The elastic constant C11 and bulk modulus of crystals of space group R3m from calculation

The following table gives 10 crystals of space group R3m together with their elastic constant C11 and bulk modulus, as obtained from MACE-MPA-0 calculations run in MACE. A word of caution: calculations like these say nothing about whether every crystal here can be made, and some of them are known only on paper.

| crystal | C11 (GPa) | bulk modulus (GPa) |
|---|---|---|
| In5Sb3AsP | 77 | 45.1 |
| Zn4Cd3HgSe8 | 72 | 46.1 |
| Ta2Co7Mo4 | 343 | 219.8 |
| Al2CuAg | 122 | 91.7 |
| SiSn2Pb | 58 | 39.1 |
| Al2GaIn2As5 | 104 | 61.8 |
| GeSn2Pb2 | 45 | 32.4 |
| AlIn4As5 | 91 | 54.7 |
| TaNbMnMo3 | 316 | 191.0 |
| TaNb2MoC3 | 485 | 281.4 |

The bulk modulus ranges from 32.4 GPa for GeSn2Pb2 up to 281.4 GPa for TaNb2MoC3. The elastic constant C11 follows the bulk modulus fairly well here. In most pairs of crystals, the one with the higher bulk modulus also has the higher elastic constant C11. One exception is worth pointing out: Zn4Cd3HgSe8 has a higher bulk modulus than In5Sb3AsP (46.1 GPa against 45.1 GPa), but its elastic constant C11 is lower, 72 GPa compared with 77 GPa.